Point defects in crystals that contain cobalt: maximum shift of a host atom and outward shift of the neighbours

The maximum shift of a host atom and outward shift of the neighbours of 7 point defects in crystals that contain cobalt were calculated with PBEsol, using VASP 6.6.1, and are given in the table.

| crystal | crystal structure | defect | max. shift of a host atom (Å) | mean outward shift of neighbours (Å) |
|---|---|---|---|---|
| LiCo3O6 | C2/m | Co vacancy (site 2 of 2), cell of 29 atoms | 1.67 | 0.147 |
| ZrCoSb | half-Heusler | Sb-on-Co antisite, cell of 24 atoms | 0.27 | 0.236 |
| Fe3Co3O8 | R-3m | Co vacancy (6-fold site), cell of 27 atoms | 0.20 | 0.191 |
| CoSi | P2_13 | Si-on-Co antisite, cell of 32 atoms | 0.14 | 0.023 |
| ZnCoSiO4 | Imma | Co-on-Si antisite, cell of 28 atoms | 0.14 | 0.096 |
| Co4WMo | F-43m | Mo-on-Co antisite, cell of 24 atoms | 0.10 | 0.026 |
| Al2CoRh | P4/mmm | Rh-on-Co antisite, cell of 32 atoms | 0.04 | 0.042 |

Of all entries, the Sb-on-Co antisite in ZrCoSb has the largest outward shift of the neighbours, 0.236 Å, and the Si-on-Co antisite in CoSi the smallest outward shift of the neighbours, 0.023 Å. Crystals with a larger maximum shift of a host atom mostly have a larger outward shift of the neighbours, with some exceptions. One exception: the maximum shift of a host atom of the Si-on-Co antisite in CoSi is larger than that of the Rh-on-Co antisite in Al2CoRh, 0.14 Å against 0.04 Å, yet its outward shift of the neighbours, 0.023 Å, is smaller than 0.042 Å.